The table lists the Young's modulus and minimum optical phonon frequency of 10 crystals of space group I4/mcm. I calculated all values with PBEsol in the unnamed code.

```json
[
  {"crystal": "Na2Zn", "Young's modulus (GPa)": 25, "min. optical phonon at Γ (cm⁻¹)": 58},
  {"crystal": "CsInS2", "Young's modulus (GPa)": 33, "min. optical phonon at Γ (cm⁻¹)": 47},
  {"crystal": "RbInS2", "Young's modulus (GPa)": 36, "min. optical phonon at Γ (cm⁻¹)": 63},
  {"crystal": "KInS2", "Young's modulus (GPa)": 39, "min. optical phonon at Γ (cm⁻¹)": 75},
  {"crystal": "InTlTe2", "Young's modulus (GPa)": 39, "min. optical phonon at Γ (cm⁻¹)": 24},
  {"crystal": "Hf2Co", "Young's modulus (GPa)": 94, "min. optical phonon at Γ (cm⁻¹)": 72},
  {"crystal": "Al5Cu", "Young's modulus (GPa)": 102, "min. optical phonon at Γ (cm⁻¹)": 103},
  {"crystal": "Al5Co", "Young's modulus (GPa)": 134, "min. optical phonon at Γ (cm⁻¹)": 138},
  {"crystal": "RuSn2", "Young's modulus (GPa)": 178, "min. optical phonon at Γ (cm⁻¹)": 78},
  {"crystal": "VMo4Si2Ge", "Young's modulus (GPa)": 316, "min. optical phonon at Γ (cm⁻¹)": 130}
]
```

Crystals with a higher minimum optical phonon frequency mostly have a higher Young's modulus as well. The tendency does not hold for Na2Zn and InTlTe2. With 58 cm⁻¹ against 24 cm⁻¹, Na2Zn has the higher minimum optical phonon frequency, but its Young's modulus, 25 GPa, is lower than that of InTlTe2, 39 GPa. Along KInS2 75 cm⁻¹, RbInS2 63 cm⁻¹, CsInS2 47 cm⁻¹, where one element moves down its group, the minimum optical phonon frequency falls step by step.